Density of states near the Fermi level and Fermi velocity of crystals of space group P3m1 that contain selenium

PBEsol calculations with VASP were performed for 10 crystals of space group P3m1 that contain selenium, and the resulting density of states near the Fermi level and Fermi velocity are given in the table. Mean atomic masses were obtained from the formulae rather than from the calculations.

| crystal | DOS within 0.2 eV of the Fermi level (states/eV per atom) | mean atomic mass (u) | mean Fermi velocity (×10⁵ m/s) |
|---|---|---|---|
| GaCuSeS | 0.248 | 61.1 | 2.44 |
| MnCrSeS | 0.463 | 54.5 | 2.54 |
| ZnCrSe2 | 0.391 | 68.8 | 3.01 |
| MnCoTeSe | 0.830 | 80.1 | 3.05 |
| MnMoSeS | 0.753 | 65.5 | 3.46 |
| MnWSeS | 0.740 | 87.5 | 3.60 |
| CuSbSe2 | 0.500 | 85.8 | 3.99 |
| TiSnSe | 0.595 | 81.8 | 4.11 |
| GaInTeSe | 0.311 | 97.8 | 6.39 |
| GaAgTeSe | 0.367 | 96.0 | 6.47 |

As a general tendency, crystals whose mean atomic mass is higher also have a higher Fermi velocity. An exception is provided by MnWSeS and TiSnSe: MnWSeS has the higher mean atomic mass (87.5 u against 81.8 u), yet its Fermi velocity is lower (3.60 ×10⁵ m/s against 4.11 ×10⁵ m/s).